Values of lattice parameter b, formation energy and mean nearest-neighbour distance in crystals of space group Fmm2

What follows is a table of lattice parameter b, formation energy and mean nearest-neighbour distance for 15 crystals of space group Fmm2, computed with HSE06 in the unnamed plane-wave code. The mean atomic mass is not a result of the calculations. It follows directly from the formula.

| crystal | mean atomic mass (u) | b (Å) | formation energy (eV/atom) | mean nearest-neighbour distance (Å) |
|---|---|---|---|---|
| ZnAg2GeSe2S2 | 71.98 | 7.9198 | -0.435 | 2.372 |
| V3MoSi2 | 50.82 | 8.0784 | -0.469 | 2.468 |
| Ta3WSi2 | 130.48 | 8.5972 | -0.523 | 2.574 |
| Al6Ag2AsP3Te4 | 65.99 | 8.1431 | -0.550 | 2.508 |
| MgAg2GeSe2S2 | 66.84 | 8.1511 | -0.590 | 2.382 |
| ZrTa2MoSi2 | 100.87 | 8.7841 | -0.593 | 2.606 |
| Zr3WSi2 | 85.61 | 8.8410 | -0.654 | 2.680 |
| Ti3MoSi2 | 49.29 | 8.4085 | -0.686 | 2.541 |
| HfTa3Si2 | 129.58 | 8.8923 | -0.689 | 2.623 |
| ZrTa3Si2 | 115.04 | 8.9164 | -0.695 | 2.629 |
| Zr3MoSi2 | 70.97 | 8.8519 | -0.696 | 2.683 |
| TiTa3Si2 | 107.81 | 8.7194 | -0.707 | 2.582 |
| ZrTa2NbSi2 | 100.37 | 8.9131 | -0.711 | 2.633 |
| ZrHfTa2Si2 | 114.63 | 9.1194 | -0.751 | 2.663 |
| Nb4CN3 | 53.21 | 5.9223 | -1.044 | 2.211 |

The lattice parameter b ranges from 5.9223 Å for Nb4CN3 up to 9.1194 Å for ZrHfTa2Si2. As a rough guide, the crystals whose mean nearest-neighbour distance is larger are mostly also the ones whose lattice parameter b is larger. The tendency does not hold for Zr3WSi2 and ZrTa3Si2. Although Zr3WSi2 has a larger mean nearest-neighbour distance (2.680 Å against 2.629 Å), its lattice parameter b (8.8410 Å) is smaller than that of ZrTa3Si2 (8.9164 Å). Likewise, Zr3MoSi2 has a larger mean nearest-neighbour distance than ZrTa2NbSi2 (2.683 Å and 2.633 Å), but the lattice parameter b of Zr3MoSi2 is smaller than that of ZrTa2NbSi2, with 8.8519 Å against 8.9131 Å. Do not expect a simple trend in TiTa3Si2 8.7194 Å, ZrTa3Si2 8.9164 Å, HfTa3Si2 8.8923 Å: a single element moves down its group, but the lattice parameter b neither rises nor falls throughout.